Calculations with PBE+SOC, carried out in SIESTA 5.4.2, provided the effective hole mass, effective electron mass and band gap of the 6 crystals that contain gallium given in the table. All calculations were performed on structures previously relaxed with PBEsol.

| crystal | structure | hole mass (mₑ) | electron mass (mₑ) | band gap (eV) |
|---|---|---|---|---|
| Ga5InSb2AsP3 | Pm | 0.1 | 0.05 | 0.3 |
| Ga5InSbAs2P3 | Pm | 0.1 | 0.06 | 0.3 |
| AlGaSbAs | R3m | 0.1 | 0.10 | 0.4 |
| AlGaIn2N4 | Cm | 0.3 | 0.11 | 0.8 |
| YAlGaInN4 | Cm | 1.7 | 0.19 | 1.3 |
| Ga2InP3 | I-4m2 | 0.2 | 0.12 | 1.4 |

With 0.19 mₑ, YAlGaInN4 has the largest effective electron mass of all crystals in the table, whereas the effective electron mass of Ga5InSb2AsP3 is smallest, at 0.05 mₑ. Where the effective electron mass is larger, the band gap is mostly larger too. One deviation from the trend is found when YAlGaInN4 is compared with Ga2InP3: with a larger effective electron mass (0.19 mₑ against 0.12 mₑ), YAlGaInN4 nevertheless has a band gap that is smaller (1.3 eV against 1.4 eV).